### Mean nearest-neighbour distance and density of crystals that contain barium

I calculated the mean nearest-neighbour distance and density of 7 crystals that contain barium with PBEsol, using GPAW, and the table lists the results. Mean atomic masses are taken from the formula of each crystal. They are not calculated results.

\begin{tabular}{lrrrr}
\hline
crystal & structure & mean nearest-neighbour distance (Å) & mean atomic mass (u) & density (g/cm³) \\
\hline
Ba4Sb3 & I-43d & 3.47 & 130.66 & 5.485 \\
BaSr3HF7 & Amm2 & 2.51 & 44.52 & 4.393 \\
BaIrO3 & cubic perovskite & 2.17 & 75.51 & 9.748 \\
Ba3SbN & Pm-3m & 2.96 & 109.55 & 5.575 \\
BaScGa8 & C2/m & 2.65 & 74.01 & 6.124 \\
BaHf2W2S6 & P4/mmm & 2.51 & 95.85 & 8.092 \\
BaSrTi2O6 & Pm & 2.07 & 41.67 & 5.625 \\
\hline
\end{tabular}

A larger mean nearest-neighbour distance mostly goes with a higher mean atomic mass in this table. The tendency does not hold for BaSr3HF7 and BaIrO3: with 2.51 Å the mean nearest-neighbour distance of BaSr3HF7 is larger than the 2.17 Å of BaIrO3, while the mean atomic mass of BaSr3HF7, 44.52 u, is lower than that of BaIrO3, 75.51 u. Whether all of these crystals can actually be made is not something such calculations reveal, and some exist only on paper.